We calculate the net spin moments per atom of 10 crystals of space group P4/mmm with vdW-DF2, using SIESTA, and collect the results in the table below. The crystal structures were relaxed with PBE before these calculations. The formula alone fixes the mean atomic mass, so this column does not come from the calculations.

| crystal | net moment per atom (μB) | mean atomic mass (u) |
|---|---|---|
| FeNi | 1.63 | 57.3 |
| Mn2CdNi | 2.01 | 70.2 |
| FePt | 1.65 | 125.5 |
| Mn2NiAg | 2.09 | 69.1 |
| Mn2NiAu | 2.09 | 91.4 |
| MnHg3 | 0.00 | 164.2 |
| Co6PbSb | 0.69 | 85.3 |
| MnCd3 | 0.00 | 98.0 |
| Li3Mn | 0.00 | 18.9 |
| MnZn3 | 0.00 | 62.8 |

If you sort by mean atomic mass, the net spin moments per atom come out with no clear pattern. The 4 crystals that contain nickel have a mean net spin moment per atom of 1.95 μB. The others average 0.39 μB.